**Calculated effective electron mass and lattice parameter a for crystals of space group P3m1 that contain carbon**

The table below lists the effective electron mass and lattice parameter a of 9 crystals of space group P3m1 that contain carbon, which I calculated with r2SCAN in the unnamed plane-wave code.

| crystal | electron mass (mₑ) | a (Å) |
|---|---|---|
| SnC | 0.09 | 3.567 |
| SiPbC2 | 0.15 | 3.397 |
| Si4SnC5 | 0.36 | 3.176 |
| Si5PbC6 | 0.40 | 3.179 |
| SiSnC2 | 0.40 | 3.320 |
| Si5SnC6 | 0.42 | 3.160 |
| ZrSiC2 | 0.75 | 3.334 |
| HfSi3C4 | 0.81 | 3.177 |
| TiSi3C4 | 0.91 | 3.126 |

- On the whole, the effective electron mass is smaller where the lattice parameter a is larger.
- An exception is ZrSiC2: its lattice parameter a is larger than that of Si4SnC5 (3.334 Å against 3.176 Å), yet its effective electron mass is larger (0.75 mₑ against 0.36 mₑ).
- The effective electron mass ranges from 0.09 mₑ for SnC to 0.91 mₑ for TiSi3C4.
- Taking only the 4 crystals that contain tin, I get a mean effective electron mass of 0.32 mₑ, against 0.60 mₑ for all other entries.
- The lattice parameter a is almost equal for Si5PbC6 and HfSi3C4, 3.179 Å against 3.177 Å, yet the effective electron mass differs clearly, 0.40 mₑ against 0.81 mₑ.